# Films that contain arsenic: ionisation energy, minimum direct gap and electron affinity

We ran LDA calculations in GPAW on 10 films that contain arsenic, and what you see in the table are the resulting ionisation energy, minimum direct gap and electron affinity. Before these calculations, the crystal structures had already been relaxed with PBEsol.

| crystal | crystal structure | film | ionisation energy (eV) | minimum direct gap (eV) | electron affinity (eV) |
|---|---|---|---|---|---|
| Al3B5As2N10(11-20) | – | 7 Å, As at the surface | 5.659 | 1.9 | 3.7 |
| Hg2AsI(11-20) | R3m | 6.8 Å | 5.679 | 1.6 | 4.1 |
| Ga2SbAs(11-20) | R3m | 8.3 Å | 4.934 | 0.9 | 4.2 |
| Ga3AsP2(11-20) | P3m1 | 7.8 Å | 5.344 | 1.5 | 4.3 |
| In2SbAs(11-20) | R3m | 8.9 Å | 4.922 | 0.7 | 4.3 |
| In5Sb2As3(110) | – | 11 Å, Sb at the surface | 4.673 | 0.3 | 4.4 |
| CdGeAsP(11-20) | R3m | 4.1 Å | 5.566 | 1.1 | 4.5 |
| Al2BSbAs2(100) | Imm2 | 7.8 Å | 5.314 | 0.7 | 4.6 |
| Al3AsP2(11-20) | P3m1 | 7.8 Å | 5.782 | 1.4 | 4.6 |
| Ga4AsPN2(11-20) | – | 7 Å, P at the surface | 5.310 | 0.6 | 4.7 |

For minimum direct gap, the two ends are Al3B5As2N10(11-20) at 1.9 eV and In5Sb2As3(110) at 0.3 eV. So minimum direct gap and ionisation energy tend to rise together, and a larger minimum direct gap generally means a higher ionisation energy. Against the trend, Al3B5As2N10(11-20) has a larger minimum direct gap than Al3AsP2(11-20), 1.9 eV against 1.4 eV, and an ionisation energy that is lower, 5.659 eV against 5.782 eV. Averaged over the 4 crystals that contain antimony, the minimum direct gap is 0.7 eV, while the others come to 1.4 eV.